Comparing crystals of two elements by maximum zone-centre phonon frequency without LO shift, mean nearest-neighbour distance and minimum optical phonon frequency

Below are 11 crystals of two elements with their maximum zone-centre phonon frequency without LO shift, mean nearest-neighbour distance and minimum optical phonon frequency, as calculated in the unnamed code with revPBE.

```
crystal  structure  max. phonon at Γ, no LO shift (cm⁻¹)  mean nearest-neighbour distance (Å)  min. optical phonon at Γ (cm⁻¹)
Ta2O5         Cmmm                                812.55                                1.954                              -89
MgTe     NiAs type                                292.70                                3.012                               87
HfO2          Pbca                                745.47                                2.122                               77
NiRu        P4/mmm                                220.84                                2.602                              171
TiO2      P4_2/mnm                                755.34                                1.966                             -140
TaAu7        Im-3m                                129.62                                2.877                              -47
HfO2      P4_2/nmc                                638.30                                2.072                              -38
Si3Sn        P-4m2                                436.42                                2.467                              101
MoP        WC type                                394.42                                2.468                              386
HfO2      fluorite                                555.13                                2.218                              206
SnO2      P4_2/nmc                                671.77                                2.050                               64
```

- On the whole, the mean nearest-neighbour distance and the maximum zone-centre phonon frequency without LO shift move in opposite directions: a larger mean nearest-neighbour distance tends to come with a lower maximum zone-centre phonon frequency without LO shift.
- MgTe and NiRu go the other way. Although the mean nearest-neighbour distance of MgTe (3.012 Å) is larger than that of NiRu (2.602 Å), the maximum zone-centre phonon frequency without LO shift of MgTe (292.70 cm⁻¹) is higher than that of NiRu (220.84 cm⁻¹).
- MgTe comes out with the largest mean nearest-neighbour distance, at 3.012 Å, while Ta2O5 has the smallest mean nearest-neighbour distance, at 1.954 Å.

If you see a negative frequency in the phonon table, that is an imaginary mode, and it means the structure is not stable in the form given here.